Defect formation energy and outward shift of the neighbours of point defects in crystals that contain indium, calculated values

The table lists the defect formation energy and outward shift of the neighbours of 15 point defects in crystals that contain indium, calculated with PBEsol in the unnamed code.

| crystal | crystal structure | defect | defect formation energy (eV) | mean outward shift of neighbours (Å) |
|---|---|---|---|---|
| GaIn5Se6 | – | In vacancy (site 4 of 5), sheet, cell of 35 atoms | 2.34 | −0.7 |
| InAgS2 | Fdd2 | S vacancy, −1% biaxial strain in the (110) plane, cell of 31 atoms | 1.91 | −0.6 |
| Ga2In3As5 | Imm2 | In vacancy (site 1 of 2), cell of 29 atoms | 2.97 | −0.4 |
| InCuO2 | R-3m | O vacancy, cell of 27 atoms | 3.72 | −0.4 |
| Ga7InAs8 | Cm | Ga vacancy (site 3 of 7), cell of 31 atoms | 3.02 | −0.3 |
| AlIn2SbP2 | Imm2 | In vacancy (next to 4 P), cell of 29 atoms | 3.58 | −0.3 |
| In2SiGeO7 | Cm | O vacancy (site 4 of 5), cell of 32 atoms | 5.20 | −0.1 |
| Nb15In | Pm-3m | Nb vacancy (site 2 of 4), cell of 31 atoms | 2.66 | −0.1 |
| Ca2In8Ag | P4/mmm | Ca vacancy, cell of 32 atoms | 1.84 | −0.1 |
| In6As5P | Cm | P-on-As antisite (site 4 of 5), cell of 36 atoms | 0.00 | −0.1 |
| Ti6AlInC2 | P4/mmm | Ti vacancy (site 2 of 3), cell of 29 atoms | 3.20 | 0.0 |
| Al2Ga3InSb6 | Cm | In-on-Sb antisite (site 3 of 4), cell of 36 atoms | 1.56 | 0.0 |
| YIn5Co | P4/mmm | In-on-Y antisite, cell of 28 atoms | 3.14 | 0.0 |
| LuInAsCl | – | As-on-In antisite, sheet, cell of 36 atoms | 1.26 | 0.1 |
| Sc2GaInO6 | R3 | Sc vacancy (site 1 of 2), cell of 39 atoms | 13.49 | 0.2 |

In this table, the outward shift of the neighbours and the defect formation energy vary largely independently of each other. The 3 crystals that contain oxygen have a mean defect formation energy of 7.47 eV, compared with 2.29 eV for the others. All defects are treated as neutral, with energies given for atoms exchanged with the pure elements.